All distance to the site's neighbours, gap between filled and empty levels and change in volume per atom values in the following table come from r2SCAN calculations in the unnamed plane-wave code. The table covers 9 sulfur-doped crystals that contain bismuth.

| crystal | crystal structure | defect | mean distance to neighbours (Å) | gap between filled and empty levels (eV) | change in volume (%) |
|---|---|---|---|---|---|
| Ti4Bi2O11 | C2/m | S-doped, cell of 34 atoms | 2.354 | 2.5 | 4.82 |
| Bi2SiO5 | Cmc2_1 | S-doped, cell of 32 atoms | 2.060 | 2.9 | 4.14 |
| Mg2BiAsO6 | Cmcm | S-doped, cell of 40 atoms | 2.483 | 3.3 | 3.44 |
| SrBi2O6 | P-31m | S-doped, cell of 27 atoms | 2.522 | 1.1 | 3.30 |
| GaIn3BiAs3 | Amm2 | S-doped, cell of 32 atoms | 2.695 | 0.0 | 0.64 |
| BiSeO | I4/mmm | S-doped, cell of 30 atoms | 2.226 | 0.7 | -0.81 |
| Bi2SeO2 | I4/mmm | S-doped, cell of 25 atoms | 3.532 | 0.9 | -0.92 |
| YBi2BrO4 | P4/mmm | S-doped, cell of 32 atoms | 3.648 | 0.0 | -1.47 |
| Li3Bi | Fm-3m | S-doped, cell of 32 atoms | 2.722 | 0.0 | -2.22 |

I see a tendency for gap between filled and empty levels and change in volume per atom to go up together, with some exceptions. There are exceptions, such as S-doped Mg2BiAsO6 and S-doped Ti4Bi2O11: S-doped Mg2BiAsO6 has the larger gap between filled and empty levels (3.3 eV against 2.5 eV), yet its change in volume per atom is smaller (3.44 % against 4.82 %). I also find an exception in S-doped Bi2SeO2 and S-doped GaIn3BiAs3. With a larger gap between filled and empty levels than S-doped GaIn3BiAs3 (0.9 eV versus 0.0 eV), S-doped Bi2SeO2 still has a smaller change in volume per atom, -0.92 % versus 0.64 %.